For 12 crystals of space group R-3 I calculated the elastic constant C44 and elastic constant C13 with PBEsol, running the calculations in Quantum ESPRESSO 7.5. The results are in the table that follows. The mean atomic mass is given by the formula and does not depend on the calculations.

| crystal | C44 (GPa) | mean atomic mass (u) | C13 (GPa) |
|---|---|---|---|
| TiZnO3 | 38.5 | 32 | 116.18 |
| YScO3 | 72.3 | 36 | 104.47 |
| Li2NbBiO6 | 90.3 | 41 | 92.50 |
| Al3InO6 | 61.2 | 29 | 74.74 |
| AlGaIn2O6 | 74.1 | 42 | 67.94 |
| MgSiS3 | 38.2 | 30 | 43.58 |
| CdPtF6 | 29.2 | 53 | 28.78 |
| LiNbS3 | 20.4 | 39 | 21.63 |
| LiBiF6 | 19.9 | 41 | 13.39 |
| NaPF6 | 13.9 | 21 | 7.12 |
| KAsF6 | 6.7 | 29 | 2.19 |
| Li2MgC2O6 | 4.3 | 14 | 1.21 |

Crystals with a higher elastic constant C44 mostly have a higher elastic constant C13 as well. The tendency does not hold for AlGaIn2O6 and TiZnO3. The elastic constant C44 of AlGaIn2O6 is 74.1 GPa and that of TiZnO3 is 38.5 GPa, but the elastic constant C13 of AlGaIn2O6, 67.94 GPa, is lower than the 116.18 GPa of TiZnO3. Keep in mind that some of these crystals exist only on paper, and that these calculations do not show whether all of them can be made.